## Results for crystals that contain silicon: minimum direct gap and mean nearest-neighbour distance

For 13 crystals that contain silicon, the minimum direct gap and mean nearest-neighbour distance were calculated with PBEsol, using CP2K, and are collected in the table.

```
crystal    structure  minimum direct gap (eV)  mean nearest-neighbour distance (Å)
SiSn        P6_3/mmc                     0.24                                 2.49
HfSi2C3         P3m1                     0.56                                 1.93
SiGe        P6_3/mmc                     0.61                                 2.38
SiGeSn2O8       C2/m                     0.88                                 1.87
Si9C             I-4                     1.02                                 2.14
Zr2SiGeO8       C2/m                     1.11                                 1.88
TiSiC2           R3m                     1.35                                 1.93
TiSiPb2O6      Fm-3m                     1.67                                 2.03
Cd2SiGeO6         R3                     1.92                                 1.91
HfSiGe2O8       Immm                     1.96                                 1.86
SiGeO4            C2                     4.07                                 1.69
SiGeO4          P2_1                     4.32                                 1.64
SiO2            Ima2                     7.22                                 1.63
```

Where the minimum direct gap is larger, the mean nearest-neighbour distance is usually smaller. One exception is given by TiSiPb2O6 and SiGeSn2O8, with values of minimum direct gap of 1.67 eV and 0.88 eV and values of mean nearest-neighbour distance of 2.03 Å and 1.87 Å. Here the crystal with the larger minimum direct gap, TiSiPb2O6, has the larger mean nearest-neighbour distance.

A further exception is given by Si9C and HfSi2C3: the minimum direct gap of Si9C is larger (1.02 eV against 0.56 eV), yet its mean nearest-neighbour distance is larger (2.14 Å against 1.93 Å). SiSn shows the largest mean nearest-neighbour distance of the table and SiO2 the smallest.